Calculated change in volume per atom and distance to the site's neighbours of oxygen-doped crystals that contain nitrogen

Using MACE at the MACE-MPA-0 level, we have calculated the change in volume per atom and distance to the site's neighbours of 11 oxygen-doped crystals that contain nitrogen. The results are collected in the table below.

| crystal | crystal structure | defect | change in volume (%) | mean distance to neighbours (Å) |
|---|---|---|---|---|
| HfGe2N4 | Cc | O-doped, cell of 28 atoms | 2.73 | 2.073 |
| AlGaPN | Pm | O-doped, cell of 32 atoms | 2.43 | 2.206 |
| SiGe5N8 | Cc | O-doped, cell of 28 atoms | 0.77 | 1.932 |
| TiHgN2 | P3m1 | O-doped, cell of 36 atoms | 0.46 | 2.206 |
| HfNb3C2N2 | P-6m2 | O-doped, cell of 32 atoms | 0.21 | 2.323 |
| TaNbN2 | P-6m2 | O-doped, cell of 36 atoms | 0.18 | 2.275 |
| ScAl2GaN4 | Pm | O-doped, +3% biaxial strain in the (010) plane, cell of 32 atoms | 0.07 | 2.105 |
| ScTaN2 | P6_3/mmc | O-doped, cell of 32 atoms | 0.04 | 2.258 |
| ZrHfN | Pmn2_1 | O-doped, cell of 24 atoms | -0.08 | 2.295 |
| YN | rock salt | O-doped, cell of 32 atoms | -0.43 | 2.494 |
| Ca2InN | Cmcm | O-doped, cell of 32 atoms | -0.62 | 2.451 |

Values of the change in volume per atom range from -0.62 % for O-doped Ca2InN to 2.73 % for O-doped HfGe2N4. The distance to the site's neighbours and the change in volume per atom broadly move in opposite directions: where the former is larger, the latter is usually smaller. Comparing O-doped HfNb3C2N2 with O-doped ScTaN2 illustrates a departure from the trend. With a distance to the site's neighbours of 2.323 Å against 2.258 Å, O-doped HfNb3C2N2 might be expected to follow the pattern, yet its change in volume per atom of 0.21 % is larger than the 0.04 % found for O-doped ScTaN2.